This table gives 7 crystals that contain gold and their minimum optical phonon frequency, formation energy, basal-plane product of resistivity and mean free path and density. All values come from PBEsol calculations run in the unnamed code.

| crystal | min. optical phonon at Γ (cm⁻¹) | formation energy (eV/atom) | basal-plane product of resistivity and mean free path (×10⁻¹⁶ Ω m²) | density (g/cm³) |
|---|---|---|---|---|
| InAgAuPd (P3m1) | 100.5 | -0.078 | 12.741 | 10.904 |
| InAu2Sn (P3m1) | 66.3 | -0.034 | 10.876 | 11.231 |
| InAgAu2Sb (P3m1) | 62.6 | -0.021 | 11.397 | 11.183 |
| LaGaAu (P6_3/mmc) | 56.9 | -0.780 | 21.374 | 9.864 |
| InAu2SnSb (P3m1) | 49.5 | -0.099 | 10.128 | 10.430 |
| InAuTe2 (R3m) | 23.8 | -0.145 | 58.517 | 7.195 |
| SrCuAuGe2 (I-4m2) | 23.6 | -0.461 | 16.326 | 8.401 |

The smallest basal-plane product of resistivity and mean free path is found for InAu2SnSb, with 10.128 ×10⁻¹⁶ Ω m². The largest is found for InAuTe2, with 58.517 ×10⁻¹⁶ Ω m². The density and the basal-plane product of resistivity and mean free path tend to move in opposite directions. A higher density usually goes with a smaller basal-plane product of resistivity and mean free path. The tendency does not hold for InAgAu2Sb and InAu2SnSb. The density of InAgAu2Sb is higher: 11.183 g/cm³ against 10.430 g/cm³. But its basal-plane product of resistivity and mean free path is larger: 11.397 ×10⁻¹⁶ Ω m² against 10.128 ×10⁻¹⁶ Ω m².